Below are the density, mean nearest-neighbour distance and formation energy of 8 crystals that contain silicon. They were calculated, not measured. The method was PET-OMat-S, and the program was UPET. The mean atomic mass is not a result of the calculations. It follows from the formula.

| crystal | mean atomic mass (u) | density (g/cm³) | mean nearest-neighbour distance (Å) | formation energy (eV/atom) |
|---|---|---|---|---|
| Li4SiPCN3 (Amm2) | 14.1 | 1.40 | 1.7256 | −0.4039 |
| Si8Ge5C3 (Cm) | 39.0 | 3.80 | 2.1369 | 0.2943 |
| Si5Pb (P-1) | 57.9 | 4.14 | 2.4064 | 0.2221 |
| Si2Ge5Sn (Cm) | 67.3 | 4.61 | 2.4425 | 0.0392 |
| VFeSi (half-Heusler) | 45.0 | 5.50 | 2.3650 | −0.3316 |
| VFeSi2 (P2_1) | 40.7 | 5.54 | 2.3249 | −0.4279 |
| ZrTiSiGe (P2_1) | 60.0 | 5.86 | 2.5718 | −0.7575 |
| Ti2Ni3PdSi2 (Pmm2) | 54.3 | 7.01 | 2.4812 | −0.6012 |

The density and the formation energy tend to move in opposite directions. This holds for most entries. An exception appears with Si5Pb and Li4SiPCN3. With 4.14 g/cm³, Si5Pb has the higher density, while Li4SiPCN3 has 1.40 g/cm³. The formation energy of Si5Pb, 0.2221 eV/atom, is higher than the −0.4039 eV/atom of Li4SiPCN3. The highest formation energy in the table belongs to Si8Ge5C3, with 0.2943 eV/atom. The lowest belongs to ZrTiSiGe, with −0.7575 eV/atom.